## Computed effective electron mass, band gap, mean nearest-neighbour distance and density of crystals of space group P-43m

The table lists 7 crystals of space group P-43m with their effective electron mass, band gap, mean nearest-neighbour distance and density, calculated with PBE in the unnamed code.

| crystal | electron mass (mₑ) | band gap (eV) | mean nearest-neighbour distance (Å) | density (g/cm³) |
|---|---|---|---|---|
| CuAg3I4 | 0.2 | 1.10 | 2.73 | 5.441 |
| NbAu3Se4 | 0.2 | 0.40 | 2.55 | 7.216 |
| NbAg3Se4 | 1.2 | 1.38 | 2.55 | 4.977 |
| NbCu3Se4 | 1.1 | 1.37 | 2.46 | 5.314 |
| Ti4Co4SbAs3 | 3.1 | 1.20 | 2.45 | 6.994 |
| Si5Ge3 | 0.3 | 0.53 | 2.40 | 3.451 |
| Zn3CdO4 | 0.1 | 0.31 | 2.03 | 5.796 |

The effective electron mass ranges from 0.1 mₑ for Zn3CdO4 to 3.1 mₑ for Ti4Co4SbAs3. A larger effective electron mass tends to go with a larger band gap in this table. Ti4Co4SbAs3 and NbAg3Se4 go against this tendency: Ti4Co4SbAs3 has the larger effective electron mass (3.1 mₑ against 1.2 mₑ), yet its band gap, 1.20 eV, is smaller than that of NbAg3Se4, 1.38 eV. Along NbCu3Se4 1.1 mₑ, NbAg3Se4 1.2 mₑ, NbAu3Se4 0.2 mₑ, where one element is replaced by the next in its group, the effective electron mass follows no steady direction.